# Calculated values of density of states near the Fermi level, formation energy and volume per atom across crystals that contain hafnium

For 11 crystals that contain hafnium, we calculated the density of states near the Fermi level, formation energy and volume per atom with r2SCAN, using the unnamed plane-wave code, and the results are collected in the table below.

```
crystal    structure  DOS within 0.2 eV of the Fermi level (states/eV per atom)  formation energy (eV/atom)  volume per atom (Å³)
Hf2CN           Pmmn                                                       0.18                     −1.5920                12.058
HfTiNbN3        Imm2                                                       0.35                     −1.6586                10.687
ZrHf2TaN4       P3m1                                                       0.34                     −1.6991                11.425
HfTi2VSi4       Pmmm                                                       0.54                     −0.4208                14.767
HfTa3CN3       Pm-3m                                                       0.39                     −1.1527                10.960
ZrHfAl4        F-43m                                                       0.32                     −0.5602                17.344
HfNb              Cm                                                       1.29                      0.0712                20.080
HfTiB2        Pmn2_1                                                       0.45                     −0.8139                11.788
HfIn2CdO6      P-6m2                                                       0.10                     −2.0027                13.805
Zr3HfN4       I4/mmm                                                       0.31                     −1.9303                11.940
HfW2C3         P-3m1                                                       0.43                     −0.2680                10.959
```

The density of states near the Fermi level and the formation energy largely move together, so a higher density of states near the Fermi level mostly comes with a higher formation energy. An exception is HfTiNbN3: its density of states near the Fermi level is higher than that of ZrHfAl4 (0.35 states/eV per atom against 0.32 states/eV per atom), yet its formation energy is lower (−1.6586 eV/atom against −0.5602 eV/atom).

ZrHf2TaN4 and Hf2CN likewise do not follow the pattern: with a density of states near the Fermi level of 0.34 states/eV per atom, ZrHf2TaN4 lies above Hf2CN at 0.18 states/eV per atom, but the formation energy of ZrHf2TaN4, −1.6991 eV/atom, is lower than the −1.5920 eV/atom found for Hf2CN. The density of states near the Fermi level ranges from 0.10 states/eV per atom for HfIn2CdO6 up to 1.29 states/eV per atom for HfNb.